### A look at work function and density of states near the Fermi level in films with (100) faces that contain silicon

Here are 10 films with (100) faces that contain silicon, each with its work function and density of states near the Fermi level. The numbers come from calculations with PBE, run in GPAW 26.7.0.

| crystal | crystal structure | film | work function (eV) | DOS within 0.2 eV of the Fermi level (states/eV per atom) |
|---|---|---|---|---|
| HfNiSi2(100) | Pmn2_1 | 7.7 Å | 4.1 | 0.4 |
| MnCoSi(100) | Pnma | 11.4 Å | 4.1 | 0.6 |
| TiTaSiGe(100) | Pmmn | 3.6 Å | 4.0 | 0.8 |
| VWMoSi6(100) | Fmm2 | 4.5 Å | 4.5 | 0.7 |
| SiSn(100) | Pmma | 8.6 Å, H-capped | 4.1 | 0.0 |
| HfIrSi2(100) | Pmn2_1 | 4.0 Å | 4.5 | 0.6 |
| TiVSi3Ge(100) | C2 | 6.2 Å | 4.3 | 0.7 |
| Ga2SiSn(100) | – | 11 Å, Si at the surface | 4.4 | 0.5 |
| Pt2W5Si5Ge3(100) | – | 8 Å, Pt at the surface | 4.8 | 0.7 |
| TaNiSi2(100) | Pmn2_1 | 8.2 Å | 4.4 | 0.4 |

Knowing the density of states near the Fermi level of a crystal here says little about its work function. At the top of the work function scale sits Pt2W5Si5Ge3(100), with 4.8 eV. At the bottom sits TiTaSiGe(100), with 4.0 eV.